Calculations with PBEsol in VASP give the work function and mean nearest-neighbour distance of the 17 sheets that contain tantalum listed in the table below.

\begin{tabular}{lrr}
\hline
crystal & work function (eV) & mean nearest-neighbour distance (Å) \\
\hline
Ta2SnS6 & 5.53 & 2.49 \\
TaNbSb2S8 & 5.54 & 2.48 \\
Ta3Cl8 & 4.15 & 2.46 \\
Hf2TaSe4S2 & 5.05 & 2.56 \\
Ta2SiS2 & 5.05 & 2.50 \\
TaMoS4 & 5.98 & 2.41 \\
TaMoTe4 & 5.00 & 2.73 \\
Ta3SnSe8 & 4.97 & 2.60 \\
Ta3Te4S2 & 4.48 & 2.59 \\
Ta2VS6 & 5.95 & 2.39 \\
TaVSe2S2 & 5.08 & 2.42 \\
NaTa2S4 & 5.70 & 2.51 \\
TaV2S6 & 5.96 & 2.36 \\
Ta2NiS4 & 5.62 & 2.41 \\
TaMoSe4 & 5.46 & 2.54 \\
TaAlTe4 & 4.88 & 2.76 \\
TaCrTe4 & 4.64 & 2.69 \\
\hline
\end{tabular}

The mean nearest-neighbour distance tends to run against the work function. Crystals whose work function is larger mostly show a smaller mean nearest-neighbour distance, though not in every case. One departure from the rule is found in Hf2TaSe4S2, whose work function of 5.05 eV is larger than the 4.15 eV of Ta3Cl8, while its mean nearest-neighbour distance of 2.56 Å is larger than the 2.46 Å of Ta3Cl8. Another departure concerns NaTa2S4 and TaVSe2S2. Although NaTa2S4 has the larger work function of the two, 5.70 eV as opposed to 5.08 eV, it shows the larger mean nearest-neighbour distance: 2.51 Å against 2.42 Å for TaVSe2S2.